For 12 crystals that contain lanthanum we computed the volume per atom and density at the PBE level in the unnamed code. The results are given in the following table.

| crystal | volume per atom (Å³) | density (g/cm³) |
|---|---|---|
| LaMgTl (P-62m) | 28.987 | 7.019 |
| LaTaP2Cl2 (R-3m) | 23.249 | 5.389 |
| LaCdNiSi (Cmmm) | 20.763 | 6.760 |
| La2PbO4 (Cmcm) | 18.340 | 7.101 |
| LiLaSO (P4/nmm) | 17.780 | 4.527 |
| La2C3 (I-43d) | 17.166 | 6.072 |
| La2LuYO6 (Pm) | 14.998 | 7.060 |
| CsLaHf2O6 (Amm2) | 14.723 | 8.175 |
| KLaHf2O6 (Pmm2) | 14.263 | 7.346 |
| LaCuMo2O6 (P4/mmm) | 12.416 | 6.558 |
| NaLaTi2O6 (Cmmm) | 11.868 | 4.948 |
| La2FeSiO6 (P-1) | 11.649 | 6.525 |

For this set of crystals, knowing the volume per atom tells us little about the density. The density of a crystal equals its mean atomic mass divided by its volume per atom, and a factor of 1.6605 converts u per Å³ into g/cm³.

The volume per atom barely differs between NaLaTi2O6 (11.868 Å³) and La2FeSiO6 (11.649 Å³), yet the density is 4.948 g/cm³ for the first and 6.525 g/cm³ for the second. The volume per atom is largest for LaMgTl (28.987 Å³) and smallest for La2FeSiO6 (11.649 Å³). Volumes from PBE tend to come out a little larger than measured ones, which makes the densities a little too low.